We calculated the ionisation energy, electron affinity and band gap of 16 films with (11-20) faces. The method was HSE06@PBE. The program was GPAW 26.7.0. The results are collected in the table below. Before these calculations, the structures were relaxed. The method used for that step was PBE.

```
crystal            crystal structure                    film  ionisation energy (eV)  electron affinity (eV)  band gap (eV)
KBrO3(11-20)                     R3m                   6.0 Å                    7.93                   1.638           6.29
LiAlO2(11-20)                   R-3m                   8.5 Å                    7.22                   2.039           5.18
BN(11-20)                   wurtzite                   6.4 Å                    7.36                   2.299           5.06
CsKBr2(11-20)                   R-3m                   9.9 Å                    6.33                   1.454           4.88
SrCaBr4(11-20)                  R-3m                   7.8 Å                    6.46                   1.906           4.55
AlGaB2N4(11-20)                 P3m1                   7.2 Å                    5.92                   2.633           3.29
Zn6Cd2TeS7(11-20)                  –  8 Å, Te at the surface                    6.67                   3.476           3.20
MgZnO2(11-20)                  P-6m2                   5.3 Å                    6.30                   3.373           2.93
Al2InP3(11-20)                  P3m1                   4.0 Å                    6.31                   3.406           2.91
MgCd2SeS2(11-20)                P3m1                   8.4 Å                    6.78                   3.941           2.84
GaAs(11-20)                 wurtzite                   4.1 Å                    5.89                   3.449           2.44
InAlN2(11-20)                   P3m1                  10.0 Å                    6.04                   4.083           1.96
SiGe(11-20)                 wurtzite        11.9 Å, H-capped                    4.85                   3.115           1.74
GaBAs2(11-20)                    R3m                   7.5 Å                    5.29                   4.013           1.28
SiSnC2(11-20)                    R3m                   6.7 Å                    5.43                   4.350           1.08
Al2GaSb2As(11-20)               P3m1                   6.4 Å                    5.28                   4.565           0.71
```

Which crystal has the largest electron affinity? The answer is Al2GaSb2As(11-20), with 4.565 eV. The smallest electron affinity is found for CsKBr2(11-20), with 1.454 eV. There is a tendency in the table. Crystals with a larger band gap generally show a smaller electron affinity. It holds for most crystals, but not necessarily for all. The trend has exceptions, and Zn6Cd2TeS7(11-20) and SiGe(11-20) are one example. Zn6Cd2TeS7(11-20) has a larger band gap than SiGe(11-20) (3.20 eV versus 1.74 eV). Still, the electron affinity of Zn6Cd2TeS7(11-20) is larger (3.476 eV versus 3.115 eV). Likewise, LiAlO2(11-20) and CsKBr2(11-20) do not fit the tendency. The band gap of LiAlO2(11-20), 5.18 eV, is larger than the 4.88 eV of CsKBr2(11-20). Even so, LiAlO2(11-20) has the larger electron affinity. Its value is 2.039 eV, while CsKBr2(11-20) has 1.454 eV. The table contains 3 crystals that contain bromine. For these, the mean electron affinity comes to 1.666 eV. For all others it comes to 3.442 eV.